### Crystals that contain nickel and their mean nearest-neighbour distance, net spin moment per atom and density

We calculate the mean nearest-neighbour distance, net spin moment per atom and density of 9 crystals that contain nickel with PBE in VASP, and the following table reports the results.

\begin{tabular}{lrrrr}
\hline
crystal & structure & mean nearest-neighbour distance (Å) & net moment per atom (μB) & density (g/cm³) \\
\hline
LiNiO2 & Imma & 1.9628 & 0.1 & 4.88 \\
Cd4Ni2Te3Se3 & Pm & 2.5821 & 0.2 & 5.71 \\
La2NiSiO6 & P4/mmm & 1.9901 & 0.1 & 6.84 \\
Ti2Nb2Co5Ni & P4/mmm & 2.5560 & 0.4 & 7.96 \\
MnFeCoNi2 & Pc & 2.4777 & 1.7 & 8.24 \\
Fe6Co4NiPd & I4/mmm & 2.4744 & 2.0 & 8.56 \\
Ni3Pd & Pmmn & 2.5084 & 0.6 & 9.68 \\
Fe2Ni8PdPt & Pm & 2.4763 & 0.9 & 10.26 \\
Fe4NiPd2Pt & C2/m & 2.6195 & 1.6 & 10.80 \\
\hline
\end{tabular}

On the whole, the net spin moment per atom grows with the density, although the trend admits exceptions. Compare Ni3Pd with MnFeCoNi2. The density of Ni3Pd is higher (9.68 g/cm³ against 8.24 g/cm³), while its net spin moment per atom is smaller (0.6 μB against 1.7 μB). Another exception involves Fe2Ni8PdPt and Fe6Co4NiPd. Although Fe2Ni8PdPt has the higher density of the two, 10.26 g/cm³ compared with 8.56 g/cm³, its net spin moment per atom (0.9 μB) is smaller than that of Fe6Co4NiPd (2.0 μB). If we separate the 4 crystals that contain palladium from the rest, their mean density is 9.82 g/cm³, against 6.73 g/cm³ for the remainder. For the density, Fe4NiPd2Pt marks the upper end of the table at 10.80 g/cm³, and LiNiO2 marks the lower end at 4.88 g/cm³. PBE usually gives volumes slightly larger than measured, and so densities slightly too low.